Calculations with revPBE in Quantum ESPRESSO provided the density, mean nearest-neighbour distance and formation energy of the 9 crystals that contain cobalt in the table. The mean atomic mass in the table is determined by the composition alone and is not an output of the calculations.

```json
[
  {"crystal": "CoRu2W (P-6m2)", "mean atomic mass (u)": 111.23, "density (g/cm³)": 13.19, "mean nearest-neighbour distance (Å)": 2.63, "formation energy (eV/atom)": 0.155},
  {"crystal": "Co2Ru4WMo (P-6m2)", "mean atomic mass (u)": 100.24, "density (g/cm³)": 11.95, "mean nearest-neighbour distance (Å)": 2.63, "formation energy (eV/atom)": 0.142},
  {"crystal": "CoRu2Mo (P-6m2)", "mean atomic mass (u)": 89.26, "density (g/cm³)": 10.71, "mean nearest-neighbour distance (Å)": 2.63, "formation energy (eV/atom)": 0.130},
  {"crystal": "Co2PI (P-6m2)", "mean atomic mass (u)": 68.94, "density (g/cm³)": 7.01, "mean nearest-neighbour distance (Å)": 2.44, "formation energy (eV/atom)": 0.153},
  {"crystal": "CoSi (CsCl type)", "mean atomic mass (u)": 43.51, "density (g/cm³)": 6.61, "mean nearest-neighbour distance (Å)": 2.42, "formation energy (eV/atom)": -0.334},
  {"crystal": "CoSi (P2_13)", "mean atomic mass (u)": 43.51, "density (g/cm³)": 6.59, "mean nearest-neighbour distance (Å)": 2.32, "formation energy (eV/atom)": -0.543},
  {"crystal": "CoSi (rock salt)", "mean atomic mass (u)": 43.51, "density (g/cm³)": 5.64, "mean nearest-neighbour distance (Å)": 2.34, "formation energy (eV/atom)": 0.154},
  {"crystal": "CoSi (P6_3/mmc)", "mean atomic mass (u)": 43.51, "density (g/cm³)": 4.80, "mean nearest-neighbour distance (Å)": 2.25, "formation energy (eV/atom)": 0.126},
  {"crystal": "CoSi (zinc blende)", "mean atomic mass (u)": 43.51, "density (g/cm³)": 4.34, "mean nearest-neighbour distance (Å)": 2.21, "formation energy (eV/atom)": 0.406}
]
```

The density tends to increase with the mean nearest-neighbour distance: crystals whose mean nearest-neighbour distance is larger mostly have a higher density. An exception is CoSi (rock salt): its mean nearest-neighbour distance is larger than that of CoSi (P2_13) (2.34 Å against 2.32 Å), yet its density is lower (5.64 g/cm³ against 6.59 g/cm³). CoRu2W has the highest density of all entries, 13.19 g/cm³, while CoSi (zinc blende) has the lowest density, 4.34 g/cm³. The 3 crystals that contain ruthenium have a mean density of 11.95 g/cm³, compared with 5.83 g/cm³ for the others.